Formation energy, density of states near the Fermi level, mean nearest-neighbour distance and density for a set of crystals that contain scandium

The table lists the formation energy, density of states near the Fermi level, mean nearest-neighbour distance and density of 15 crystals that contain scandium. All values were calculated with r2SCAN in VASP 6.6.1.

| crystal | structure | formation energy (eV/atom) | DOS within 0.2 eV of the Fermi level (states/eV per atom) | mean nearest-neighbour distance (Å) | density (g/cm³) |
|---|---|---|---|---|---|
| Sc2ZnGeO6 | P4/mmm | -2.13 | 0.138 | 1.970 | 5.1 |
| KScNb2O6 | P4/mmm | -2.74 | 0.484 | 2.133 | 4.8 |
| La2ScTiO6 | Fm-3m | -3.60 | 0.458 | 2.137 | 6.1 |
| ScZn3B | Pm-3m | 0.21 | 0.593 | 2.264 | 5.7 |
| ScInGeO | R-3m | -1.20 | 0.345 | 2.339 | 5.5 |
| ScAl2GaP4 | P4/mmm | -0.55 | 0.249 | 2.521 | 3.6 |
| ScFeCo | Imma | -0.29 | 0.515 | 2.575 | 6.2 |
| Sr3Sc3In2C2 | P-4m2 | -0.20 | 0.853 | 2.615 | 4.4 |
| ScGaGe | P6_3/mmc | -0.42 | 0.489 | 2.714 | 5.8 |
| ScHfW2Mo2 | Imm2 | -0.06 | 0.683 | 2.823 | 11.9 |
| Cs2ScTlCl6 | P4/mmm | -2.00 | 0.170 | 2.827 | 3.6 |
| NaSc2AgTe2Se2 | P4/mmm | -1.17 | 0.221 | 2.857 | 5.5 |
| ScBi | rock salt | -0.86 | 0.153 | 3.007 | 7.8 |
| ScCd3 | P6_3/mmc | -0.25 | 0.554 | 3.036 | 7.5 |
| Sc3Zn | Cu3Au type | -0.12 | 1.246 | 3.108 | 3.9 |

Where the formation energy is higher, the density of states near the Fermi level is mostly higher too. ScBi and KScNb2O6 go against this. Although ScBi has the higher formation energy of the two (-0.86 eV/atom and -2.74 eV/atom), its density of states near the Fermi level of 0.153 states/eV per atom is lower than the 0.484 states/eV per atom of KScNb2O6.